**Minimum direct gaps for a set of crystals of space group C2/m**

We report the minimum direct gaps of 13 crystals of space group C2/m, calculated at the G0W0@PBE level with VASP. The structures used here come from relaxations with r2SCAN. The mean atomic mass is not a calculated result but follows from the formula.

```
crystal    mean atomic mass (u)  minimum direct gap (eV)
C                            12                    5.922
ZrSi2GeO8                    29                    5.003
SiGe3O8                      31                    4.707
V2Cd2O7                      40                    4.538
V2Zn2O7                      31                    3.948
HfTi3O8                      38                    3.341
HfTiGe2O8                    42                    3.127
Li2ScAsS4                    33                    2.903
YSc4InN6                     39                    2.417
Ge3PbO8                      46                    1.504
Si                           28                    1.061
ZrTiSn2S8                    53                    0.799
LiAsSe2                      60                    0.677
```

Crystals with a larger minimum direct gap tend to have a lower mean atomic mass. For V2Cd2O7 and Si, the trend is reversed: 4.538 eV against 1.061 eV in minimum direct gap, but 40 u against 28 u in mean atomic mass, so the mean atomic mass of V2Cd2O7 is higher.